The table lists the volumes per atom of 12 crystals that contain lead, which we calculate with PBEsol in VASP 6.6.1. The mean atomic mass does not come from the calculations: it follows from the formula.

| crystal | mean atomic mass (u) | volume per atom (Å³) |
|---|---|---|
| Sr3CaTi2Pb2O12 (P-4) | 50.3 | 13.0 |
| CaRu2PbO6 (I-42m) | 54.5 | 11.7 |
| K2CuPbCl6 (Fm-3m) | 56.2 | 26.8 |
| Sn3PbO8 (Cmmm) | 57.6 | 12.7 |
| CaSn2PbO6 (P4/mmm) | 58.1 | 13.3 |
| TiPb3O6 (P4/mmm) | 76.5 | 13.6 |
| SrCa2PbO (P4/mmm) | 78.2 | 23.8 |
| Zn2Pb3SeS4 (R3m) | 96.0 | 22.1 |
| CaPbSe2 (R-3m) | 101.3 | 27.1 |
| Ca2Ga3Pb3 (P-4m2) | 113.9 | 24.3 |
| CdPbSe2 (P6_3mc) | 119.4 | 29.5 |
| Pb5Se3S2 (Fmmm) | 133.7 | 27.3 |

Of all entries, CdPbSe2 shows the largest volume per atom (29.5 Å³) and CaRu2PbO6 the smallest volume per atom (11.7 Å³). Sorting the rows by mean atomic mass shows that the volume per atom mostly grows along with it, so a higher mean atomic mass tends to mean a larger volume per atom.

TiPb3O6 and K2CuPbCl6 go against this tendency. The mean atomic mass of TiPb3O6 is higher (76.5 u against 56.2 u), yet its volume per atom is smaller (13.6 Å³ against 26.8 Å³). The 6 crystals that contain oxygen have a mean volume per atom of 14.7 Å³, the others one of 26.2 Å³.